The electron affinity, ionisation energy and band gap given below for 10 films with (10-10) faces come from calculations with HSE06 in VASP. Each structure was first relaxed with PBE, and these calculations started from the result.

```
crystal	crystal structure	film	electron affinity (eV)	ionisation energy (eV)	band gap (eV)
HgS(10-10)	P6_3mc	3.7 Å	4.57	6.02	1.45
PbSnS2(10-10)	R-3m	7.3 Å	4.07	5.40	1.32
CdPbTe2(10-10)	R-3m	7.8 Å	3.94	5.34	1.40
CdZnS2(10-10)	P6_3mc	6.9 Å	3.90	6.41	2.51
Si(10-10)	R-3	8.9 Å, H-capped	3.64	5.05	1.40
Al6As5P(10-10)	P31m	18.1 Å	3.61	5.81	2.20
ScAl3O6(10-10)	P-3m1	5.4 Å	2.92	7.56	4.63
BN(10-10)	wurtzite	11.1 Å	2.06	7.28	5.22
NaS(10-10)	P-62m	4.4 Å	1.88	4.17	2.29
MgO(10-10)	P6_3/mmc	18.3 Å	1.85	6.39	4.54
```

The largest electron affinity in the table belongs to HgS(10-10), at 4.57 eV, while MgO(10-10) has the smallest, at 1.85 eV. On the whole, crystals with a larger band gap tend to have a smaller electron affinity, although the trend is not without exceptions. CdZnS2(10-10) and Al6As5P(10-10) go against this tendency: with a band gap of 2.51 eV, CdZnS2(10-10) exceeds Al6As5P(10-10) (2.20 eV) in this respect, yet its electron affinity, 3.90 eV, is larger than that of Al6As5P(10-10), 3.61 eV.